In the unnamed code, with r2SCAN, the isotopically pure lattice thermal conductivity at 300 K, density and band gap were calculated for 10 crystals that contain tin, and the table reports the results.

```
crystal,"lattice thermal conductivity at 300 K, single isotopes (W/(m K))",density (g/cm³),band gap (eV)
SnPb3Te4 (C2/m),0.7,7.58,0.780
GeSnO4 (Pmmm),15.9,6.57,1.576
CdAg2SnSe4 (I-42m),0.7,5.65,0.167
CdSnAs2 (I-42d),9.3,5.57,0.000
PtSnS4 (Imma),14.9,5.50,0.927
Si3SnO8 (C2/m),18.9,5.23,4.323
Sr6SnO8 (Fm-3m),5.6,4.93,2.908
Mg2SnO4 (Imma),24.9,4.76,3.461
Cu2ZnSnS4 (P-42m),10.2,4.60,0.192
Ca2SnO4 (Imma),12.9,4.26,2.699
```

On average, the isotopically pure lattice thermal conductivity at 300 K is 15.6 W/(m K) for the 5 crystals that contain oxygen and 7.2 W/(m K) for the rest. The band gap and the isotopically pure lattice thermal conductivity at 300 K tend to rise together: crystals with a larger band gap mostly show a higher isotopically pure lattice thermal conductivity at 300 K. An exception is Sr6SnO8 against PtSnS4: Sr6SnO8 has the larger band gap of the two (2.908 eV against 0.927 eV), yet its isotopically pure lattice thermal conductivity at 300 K of 5.6 W/(m K) is lower than that of PtSnS4 (14.9 W/(m K)).